**Density and volume per atom of elemental crystals**

The following values of the density and volume per atom refer to 15 elemental crystals and were obtained from BLYP calculations performed with the unnamed plane-wave code.

| crystal | structure | density (g/cm³) | volume per atom (Å³) |
|---|---|---|---|
| K | fcc | 0.85 | 75.93 |
| La | bcc | 5.67 | 40.70 |
| Yb | fcc | 7.62 | 37.69 |
| Zr | Pm-3m | 5.83 | 26.00 |
| Se | fcc | 5.72 | 22.94 |
| As | hcp | 5.80 | 21.46 |
| Zn | Pm-3m | 5.35 | 20.29 |
| Al | bcc | 2.46 | 18.19 |
| Co | diamond | 5.71 | 17.14 |
| W | fcc | 17.93 | 17.03 |
| Mo | fcc | 9.56 | 16.67 |
| Os | P6/mmm | 20.58 | 15.35 |
| Ir | fcc | 20.97 | 15.22 |
| Ru | bcc | 11.21 | 14.96 |
| Cr | P6_3/mmc | 7.01 | 12.31 |

Among the crystals listed, K has the largest volume per atom, at 75.93 Å³, and Cr the smallest, at 12.31 Å³. The volume per atom and the density tend to move in opposite directions: where the volume per atom is larger, the density is mostly lower. An exception is Yb compared with Al: its volume per atom is larger, 37.69 Å³ against 18.19 Å³, yet its density, 7.62 g/cm³, is higher than the 2.46 g/cm³ of Al. Yb takes up more volume per atom than Al and is nevertheless denser. The explanation lies in the heavier atoms of Yb, with a mean atomic mass of 173.05 u compared with 26.98 u. W is a further exception when compared with Cr. Its volume per atom is larger (17.03 Å³, compared with 12.31 Å³ for Cr), whereas its density is higher (17.93 g/cm³, compared with 7.01 g/cm³). Although W has the larger volume per atom, it is the denser of the two, because its atoms are heavier on average: 183.84 u against 52.00 u for Cr. Ir and Ru have nearly the same volume per atom, 15.22 Å³ and 14.96 Å³, yet differ clearly in density, with 20.97 g/cm³ against 11.21 g/cm³.